Computed elastic constant C33 and maximum zone-centre phonon frequency without LO shift for crystals of space group P-3m1 that contain tin

Calculations with PET-OMat-S in UPET were carried out for 14 crystals of space group P-3m1 that contain tin. The resulting elastic constant C33 and maximum zone-centre phonon frequency without LO shift are summarized in the table.

```
crystal      C33 (GPa)  max. phonon at Γ, no LO shift (cm⁻¹)
Co2CuAuSn2      201.84                                   212
Mg4CdSnO6       279.49                                   576
CuAu2Pt3Sn6     163.35                                   222
AuPtSn2         158.84                                   171
CuAu3Sn4        129.35                                   205
Sr4HgSnS6        78.56                                   256
Ni3Au5Sn8       150.54                                   225
PdPt2Sn6         93.21                                   139
BaSnP2O8         77.83                                  1137
Cu2AuSn3        121.62                                   213
CuAuPd2Sn2      176.03                                   156
SrMg2SnH8        52.83                                  1455
Ni6Cu2PdSn3     265.48                                   238
In2Au9Sn         88.74                                   119
```

No clear relation between elastic constant C33 and maximum zone-centre phonon frequency without LO shift is apparent in this table. Values of the elastic constant C33 range from 52.83 GPa for SrMg2SnH8 to 279.49 GPa for Mg4CdSnO6.